Calculated band gaps for crystals that contain indium

I ran r2SCAN+SOC calculations in the unnamed plane-wave code for 6 crystals that contain indium, and the table collects their band gaps. Structure relaxation was done earlier with r2SCAN, and I kept those structures here. Mean atomic masses are not from the calculations but from the formulas.

| crystal | structure | band gap (eV) | mean atomic mass (u) |
|---|---|---|---|
| InAg | P-3m1 | 0.0 | 111.34 |
| In5Au6Bi | R32 | 0.0 | 163.74 |
| Ga3In2As5 | I-4m2 | 0.3 | 81.34 |
| Y3Sc2InN6 | P3m1 | 0.9 | 46.29 |
| InP | wurtzite | 1.1 | 72.90 |
| Sc2GaIn2N5 | Cm | 2.1 | 45.93 |

Where the band gap is larger, the mean atomic mass is usually lower. One exception is InP: its band gap is larger than that of Y3Sc2InN6 (1.1 eV against 0.9 eV), yet its mean atomic mass is higher (72.90 u against 46.29 u).